**Ionisation energy, minimum direct gap and electron affinity across single layers**

For 10 single layers, ionisation energy, minimum direct gap and electron affinity were calculated with PBE+D3, using Quantum ESPRESSO. The results are tabulated below. These calculations start from structures relaxed with PBE+D3(BJ).

```
crystal   ionisation energy (eV)  minimum direct gap (eV)  electron affinity (eV)
ZnCdCl4                     7.85                    4.099                     3.8
Bi3SbTe6                    5.22                    1.163                     4.3
InS                         6.41                    1.950                     4.6
Bi2Te2S                     5.39                    1.233                     4.4
Sb2TeSe2                    5.42                    1.026                     4.6
LaIO                        6.54                    3.464                     3.1
SnS2                        6.76                    1.835                     5.2
MgZnCl4                     7.90                    4.644                     3.3
SbBr3                       6.66                    2.657                     4.2
SnSe2                       5.96                    1.109                     5.2
```

MgZnCl4 has the highest ionisation energy, 7.90 eV. Bi3SbTe6 has the lowest, 5.22 eV. The table shows a tendency for ionisation energy to follow minimum direct gap. Crystals with a larger minimum direct gap mostly have a higher ionisation energy.

An exception: Bi3SbTe6 has a larger minimum direct gap than Sb2TeSe2 (1.163 eV, 1.026 eV), while its ionisation energy of 5.22 eV is lower than the 5.42 eV of Sb2TeSe2. Likewise, Bi2Te2S does not follow the tendency when set against SnSe2. Its minimum direct gap is larger (1.233 eV compared with 1.109 eV), and still its ionisation energy is lower (5.39 eV compared with 5.96 eV). For the 3 crystals that contain tellurium, the mean ionisation energy comes to 5.34 eV. The other crystals give 6.87 eV.